Computed band gaps for a set of crystals of space group Amm2 that contain antimony

This table collects the band gaps of 8 crystals of space group Amm2 that contain antimony. The values come from LDA calculations carried out in GPAW. The column of mean atomic mass derives from composition alone.

| crystal | mean atomic mass (u) | band gap (eV) |
|---|---|---|
| Ag2AuSb3 | 130 | 0.000 |
| Al2In4B2Sb3As5 | 80 | 0.000 |
| Ga2In2SbAs3 | 89 | 0.000 |
| Al2In2SbAs3 | 79 | 0.000 |
| AlGa3Sb4 | 90 | 0.215 |
| Al2Ga2Sb3P | 74 | 0.221 |
| Al4Sb3P | 63 | 0.380 |
| Al4SbAs2P | 51 | 0.652 |

Dividing the table by whether the crystals contain phosphorus gives 3 crystals with a mean band gap of 0.418 eV and a remainder with a mean of 0.043 eV. Where the band gap is larger, the mean atomic mass is mostly lower. AlGa3Sb4 and Al2In2SbAs3 depart from this. AlGa3Sb4 has the larger band gap (0.215 eV against 0.000 eV), yet its mean atomic mass is higher (90 u against 79 u).